## Gap between filled and empty levels and defect formation energy for a set of oxygen vacancies in crystals that contain oxygen

For 6 oxygen vacancies in crystals that contain oxygen, we calculated the gap between filled and empty levels and defect formation energy with r2SCAN+rVV10, using VASP 6.6.1, and collect the results in the following table.

\begin{tabular}{lrrrr}
\hline
crystal & crystal structure & defect & gap between filled and empty levels (eV) & defect formation energy (eV) \\
\hline
CdH2O2 & P-3m1 & O vacancy, cell of 29 atoms & 3.0 & 3.654 \\
NiH2O2 & P-3m1 & O vacancy, cell of 44 atoms & 2.0 & 3.664 \\
GeSnO2 & P4/nmm & O vacancy (next to 4 Ge), cell of 31 atoms & 0.2 & 4.414 \\
MoO3 & P2\_1/m & O vacancy (site 2 of 3), cell of 31 atoms & 0.2 & 4.886 \\
CrClO & Pmmn & O vacancy, cell of 23 atoms & 0.9 & 5.400 \\
MgO & rock salt & O vacancy, cell of 31 atoms & 3.8 & 7.670 \\
\hline
\end{tabular}

Knowing the gap between filled and empty levels of a crystal in this set tells one little about its defect formation energy.

The defects are neutral, and their energies refer to atoms exchanged with the pure elements.